Maximum atomic spin moment and work function across a set of single layers

For 6 single layers we list here the maximum atomic spin moment and work function, which were obtained from calculations with LDA, carried out in CP2K. The crystal structures used here had been relaxed beforehand with PBEsol.

\begin{tabular}{lrr}
\hline
crystal & max. spin moment of an atom (μB) & work function (eV) \\
\hline
CrSbS4 & 2.8 & 6.08 \\
CrAsS4 & 2.3 & 5.78 \\
TiBr3 & 1.1 & 5.22 \\
TiPS4 & 0.4 & 5.06 \\
CrAlP2S6 & 2.0 & 4.39 \\
MnAlP2S6 & 4.2 & 4.14 \\
\hline
\end{tabular}

- The largest work function in the table belongs to CrSbS4 and the smallest to MnAlP2S6, the two values being 6.08 eV and 4.14 eV.
- As far as this set of crystals is concerned, the maximum atomic spin moment gives no clear indication of the work function.
- The 3 crystals that contain phosphorus have a mean work function of 4.53 eV, whereas the others average 5.69 eV.